# Calculated gap between filled and empty levels and maximum atomic spin moment for point defects in crystals that contain sulfur

For 6 point defects in crystals that contain sulfur, the table gives the gap between filled and empty levels and maximum atomic spin moment as calculated in GPAW 26.7.0 at the PBE level.

```json
[
  {"crystal": "MnGa2S4", "crystal structure": "I-4", "defect": "10% Zn", "gap between filled and empty levels (eV)": 0.000, "max. spin moment of an atom (μB)": 4.08},
  {"crystal": "MgZnSeS", "crystal structure": "Pmm2", "defect": "12.5% As", "gap between filled and empty levels (eV)": 0.413, "max. spin moment of an atom (μB)": 0.24},
  {"crystal": "FeS2", "crystal structure": "Pnnm", "defect": "Cl-doped, +2% biaxial strain in the (001) plane, cell of 24 atoms", "gap between filled and empty levels (eV)": 0.093, "max. spin moment of an atom (μB)": 0.20},
  {"crystal": "SiS2", "crystal structure": "–", "defect": "In-doped, sheet, cell of 24 atoms", "gap between filled and empty levels (eV)": 0.000, "max. spin moment of an atom (μB)": 0.16},
  {"crystal": "Ge2Se3S", "crystal structure": "C2", "defect": "Br-doped, +2% biaxial strain in the (100) plane, cell of 36 atoms", "gap between filled and empty levels (eV)": 0.119, "max. spin moment of an atom (μB)": 0.08},
  {"crystal": "ZnIn2S4", "crystal structure": "spinel", "defect": "Zn-on-In antisite, cell of 28 atoms", "gap between filled and empty levels (eV)": 0.000, "max. spin moment of an atom (μB)": 0.07}
]
```

In this table the maximum atomic spin moment and the gap between filled and empty levels show no clear relation.